**Values of maximum atomic spin moment and gap between filled and empty levels for a set of point defects in crystals that contain sulfur**

Each row of the table is one of 9 point defects in crystals that contain sulfur. The maximum atomic spin moment and gap between filled and empty levels are given for each. The calculations used LDA and were run in SIESTA 5.4.2. All structures had already been relaxed with r2SCAN. The calculations here used those structures.

```
crystal,crystal structure,defect,max. spin moment of an atom (μB),gap between filled and empty levels (eV)
FeS2,Pnnm,"Fe vacancy, cell of 47 atoms",0.40,0.00
CrCuS2,R3m,"Cu vacancy, cell of 27 atoms",2.79,0.00
Zn2CdS3,I-4m2,"As-doped, cell of 30 atoms",0.44,0.06
CuCSN,R3m,"Mn-doped, cell of 32 atoms",3.49,0.00
SnPS3,Pc,"S-on-P antisite (site 2 of 2), cell of 40 atoms",0.44,0.14
PbS,rock salt,"Mn-doped, cell of 32 atoms",4.49,0.32
CdS,zinc blende,"Cr-doped, cell of 32 atoms",3.53,0.00
Cu2ZnSnS4,I-4,"C-doped, cell of 32 atoms",0.00,0.00
K2SeS2,Cmc2_1,"P-doped, cell of 30 atoms",0.45,0.36
```

Start with the extremes. Mn-doped PbS has the largest maximum atomic spin moment in the table, at 4.49 μB. C-doped Cu2ZnSnS4 has the smallest, at 0.00 μB. Now compare maximum atomic spin moment and gap between filled and empty levels. In this table there is no clear relation between them.